# Volume per atom, band gap on the k-point mesh and maximum atomic spin moment of crystals of four elements

For 8 crystals of four elements I computed volume per atom, band gap on the k-point mesh and maximum atomic spin moment at the PBE+U level in VASP 6.6.1. The table gives the values. Gaps under 0.1 eV are given as zero. I note that calculations like these cannot tell which of the crystals can be made. Some of them exist only on paper.

| crystal | structure | volume per atom (Å³) | gap on the k-point mesh (eV) | max. spin moment of an atom (μB) |
|---|---|---|---|---|
| Ti4Ni3PbO12 | Im-3 | 10.70 | 1.87 | 1.78 |
| BaSr2Mn6O12 | P3 | 12.24 | 0.31 | 4.01 |
| Sr4VMnO8 | Cmmm | 13.84 | 1.01 | 3.81 |
| Rb2KNi3F9 | P4/mmm | 13.89 | 4.59 | 1.86 |
| Ba3Sr3Cr5O15 | P1 | 14.68 | 0.90 | 2.92 |
| EuGa3Ru6Ge | P-6m2 | 16.29 | 0.00 | 6.63 |
| La3VPbO8 | Cmcm | 16.45 | 2.78 | 0.00 |
| Cs3RbCo2O5 | C2/c | 22.44 | 1.79 | 2.88 |

The maximum atomic spin moment and the band gap on the k-point mesh tend to move in opposite directions: a larger maximum atomic spin moment usually comes with a smaller band gap on the k-point mesh. Sr4VMnO8 and Ba3Sr3Cr5O15 are an exception. Sr4VMnO8 has the larger maximum atomic spin moment (3.81 μB against 2.92 μB). Yet its band gap on the k-point mesh is larger, at 1.01 eV against 0.90 eV. The largest maximum atomic spin moment in the table belongs to EuGa3Ru6Ge (6.63 μB), the smallest to La3VPbO8 (0.00 μB).